The following table gives the calculated work function and surface energy of 18 films with (100) faces. The calculations were carried out with PBE in Quantum ESPRESSO 7.5.

| crystal | crystal structure | film | work function (eV) | surface energy (J/m²) |
|---|---|---|---|---|
| TaReSi4(100) | C2/m | 7.9 Å | 4.909 | 1.966 |
| CoNiSi4(100) | Pmmn | 7.6 Å | 4.962 | 1.480 |
| Sc5InN6(100) | C2/m | 4.8 Å | 3.399 | 2.917 |
| Sr2PdO3(100) | Immm | 7.2 Å | 2.489 | 1.070 |
| Mg4ZnPd(100) | C2/m | 10.0 Å | 3.370 | 0.698 |
| Hf3NbN4(100) | C2/m | 10.4 Å | 4.106 | 2.541 |
| Co2NiSi6(100) | Immm | 5.7 Å | 4.874 | 1.616 |
| ScZr3Si4(100) | Imm2 | 9.5 Å | 3.933 | 2.171 |
| TaAl2Ni(100) | I-4m2 | 7.6 Å | 4.125 | 1.866 |
| Al5Co2(100) | C2/m | 8.4 Å | 4.358 | 1.562 |
| Rh4Ru3(100) | C2/m | 4.5 Å | 4.684 | 2.557 |
| GePb2(100) | I-4m2 | 9.3 Å | 3.835 | 0.094 |
| TiNbB2(100) | Pmn2_1 | 9.3 Å | 3.858 | 3.248 |
| WMo6(100) | C2/m | 9.0 Å | 3.977 | 2.939 |
| SrSi(100) | Cmcm | 9.6 Å | 3.235 | 0.879 |
| Ge3SnPb2(100) | I-4m2 | 6.7 Å | 4.575 | 0.497 |
| La2BiO2(100) | I4/mmm | 8.2 Å | 2.816 | 0.750 |
| HfSi2(100) | Fddd | 6.3 Å | 3.833 | 2.022 |

At one end of the range lies TiNbB2(100), with a surface energy of 3.248 J/m², and at the other end lies GePb2(100), with a surface energy of 0.094 J/m². For these crystals, knowledge of the surface energy gives no clear indication of the work function.